## Bromine-doped crystals: calculated substitution energy, change in volume per atom and distance to the site's neighbours

The following values of substitution energy, change in volume per atom and distance to the site's neighbours for 16 bromine-doped crystals are calculated, not measured. The calculations used MACE-MPA-0+D3(BJ) as implemented in MACE 0.3.16.

| crystal | crystal structure | defect | substitution energy (eV) | change in volume (%) | mean distance to neighbours (Å) |
|---|---|---|---|---|---|
| BeO | P4_2/mnm | Br-doped, cell of 64 atoms | 7.61 | 3.1 | 2.091 |
| ZrCl4 | P2/c | Br-doped, cell of 30 atoms | 0.37 | 0.6 | 2.478 |
| WSe2 | P6_3/mmc | Br-doped, cell of 24 atoms | 0.36 | 1.6 | 2.579 |
| WSeS | P6_3mc | Br-doped, cell of 24 atoms | 0.55 | 0.4 | 2.589 |
| WMoSe2S2 | P-6m2 | Br-doped, cell of 24 atoms | 0.90 | 1.9 | 2.591 |
| W2Mo2SeS7 | P3m1 | Br-doped, cell of 48 atoms | 0.56 | 1.0 | 2.617 |
| Mo2TeSe3 | P-6m2 | Br-doped, cell of 36 atoms | -0.25 | -0.3 | 2.632 |
| W2TeSe2S | P3m1 | Br-doped, cell of 24 atoms | 0.52 | 2.0 | 2.712 |
| PtSn2S6 | C2/m | Br-doped, cell of 27 atoms | -0.07 | 2.2 | 2.768 |
| Ga3InTeSe3 | P3m1 | Br-doped, cell of 32 atoms | -0.26 | -0.7 | 2.796 |
| Zr2HfSeS5 | P3m1 | Br-doped, cell of 36 atoms | -0.72 | 0.8 | 2.800 |
| GaInTeSe | R3m | Br-doped, −2.4% biaxial strain in the (0001) plane, cell of 28 atoms | -0.21 | 0.4 | 2.811 |
| Pt2Sn3S10 | C2/m | Br-doped, cell of 45 atoms | -0.19 | 1.9 | 2.838 |
| Cd3SeS2 | Imm2 | Br-doped, cell of 30 atoms | 0.06 | 1.5 | 2.865 |
| Sb2TeSe2 | R3m | Br-doped, cell of 35 atoms | -0.69 | 0.7 | 3.030 |
| BiSbTe2S | R3m | Br-doped, cell of 35 atoms | -0.09 | 1.3 | 3.131 |

There is a broad tendency for the distance to the site's neighbours to fall as the substitution energy rises, with some exceptions. Br-doped Cd3SeS2 does not follow this pattern: its substitution energy is higher than that of Br-doped Mo2TeSe3 (0.06 eV against -0.25 eV), yet its distance to the site's neighbours is larger (2.865 Å against 2.632 Å). In terms of substitution energy, Br-doped BeO comes top with 7.61 eV and Br-doped Zr2HfSeS5 bottom with -0.72 eV. All defects are taken as neutral. Their energies refer to exchange of atoms with the pure elements.